## The transverse speed of sound, longitudinal speed of sound, Grüneisen parameter and volume per atom of crystals of three elements

For 9 crystals of three elements, the transverse speed of sound, longitudinal speed of sound, Grüneisen parameter and volume per atom were calculated with PBEsol, using Quantum ESPRESSO. The results are collected in the table that follows.

```
crystal,transverse speed of sound (km/s),longitudinal speed of sound (km/s),Grüneisen parameter at 300 K,volume per atom (Å³)
Y4SeS3 (Pm-3m),2.9,5.488,1.90,21.0
Sc4AsP3 (Pm-3m),4.1,6.923,1.46,18.5
HfSO (P2_13),2.7,5.278,1.02,15.0
La4PSe3 (Pm-3m),2.6,4.616,1.61,27.1
ZrPtSi (Pnma),3.2,5.667,1.93,16.0
SiGe3O8 (Immm),5.0,8.732,1.24,9.0
ZnAl2Se4 (I-4),2.4,4.194,0.62,23.5
B4As3N (P-43m),5.4,8.468,0.97,11.4
MgZnF4 (I4_1md),3.2,6.300,0.91,11.3
```

Crystals with a higher longitudinal speed of sound tend, on the whole, to have a higher transverse speed of sound as well. One departure from the rule concerns SiGe3O8 and B4As3N. Although SiGe3O8 has the higher longitudinal speed of sound (8.732 km/s, compared with 8.468 km/s), its transverse speed of sound of 5.0 km/s is lower than the 5.4 km/s of B4As3N. Of all the entries, B4As3N shows the highest transverse speed of sound and ZnAl2Se4 the lowest: 5.4 km/s against 2.4 km/s.